**Maximum atomic spin moments of crystals that contain silver**

The maximum atomic spin moments of 10 crystals that contain silver were calculated with r2SCAN in VASP, and the results are collected in the following table. The calculations were performed on structures relaxed beforehand with PBE+U. The mean atomic mass is not a result of the calculations but follows directly from the chemical formula.

```
crystal      structure  max. spin moment of an atom (μB)  mean atomic mass (u)
Li4V3Ag2F18       C2/m                              0.99                    27
V3AgF10           Fdd2                              1.92                    32
TiVAgO4           Cmcm                              1.70                    39
CrAgGeO4        P6_222                              2.87                    42
VCuAgO3           Pnna                              1.29                    45
FeNi4Ag3O8        C2/m                              3.96                    46
NiAg3F6          Fm-3m                              1.49                    50
RbCo2Ag7O6        C2/m                              2.49                    66
CrAg8O6         P6_3cm                              1.54                    67
NiAg6O4         P6_3mc                              1.77                    70
```

No clear relation between maximum atomic spin moment and mean atomic mass is apparent in this table. The mean maximum atomic spin moment is 1.48 μB for the 4 crystals that contain vanadium and 2.35 μB for all other crystals in the table.